# Computed formation energies for crystals that contain gallium

The table lists the formation energies of 15 crystals that contain gallium, calculated with PBE in Quantum ESPRESSO 7.5. The mean atomic mass listed in the table is obtained from the formula and does not depend on the calculations. Not all of these crystals are necessarily makeable, and calculations of this kind do not decide the matter. Some exist only on paper.

```
crystal           structure  formation energy (eV/atom)  mean atomic mass (u)
Sc4AlGa3N8               Pm                      -1.135                    33
Ga6As4PN                 Cm                      -0.241                    64
GaCuO2                 Cmmm                      -1.083                    41
Ga5AsN4                  Cm                      -0.254                    48
Ga2InBi3               P3m1                       0.019                   147
GaInS3                  R3c                      -0.502                    56
NaGaO2               P4/mmm                      -1.313                    31
Y2Sc4Al3GaIn2N12         C2                      -1.048                    38
Sc4GaN5              I4/mmm                      -1.508                    32
Ga7SbAs7P                Cm                      -0.226                    73
AlGa4SbAs4             Imm2                      -0.319                    73
YAl2Ga4AsN8           I-4m2                      -0.484                    38
Sc2GaInN4              Cmmm                      -0.811                    41
Sc2Al2GaInN6             C2                      -0.872                    34
Sc2GaInN4                P1                      -0.894                    41
```

Mean atomic mass and formation energy are positively correlated in this set: crystals whose mean atomic mass is higher mostly have a higher formation energy. Compared with Sc2Al2GaInN6, GaCuO2 combines a higher mean atomic mass (41 u versus 34 u) with a lower formation energy (-1.083 eV/atom versus -0.872 eV/atom), contrary to the tendency stated above. Ga2InBi3 and Sc4GaN5 mark the two ends of the formation energy range, at 0.019 eV/atom and -1.508 eV/atom respectively. The mean formation energy is -0.305 eV/atom for the 5 crystals that contain arsenic and -0.915 eV/atom for all other crystals in the table.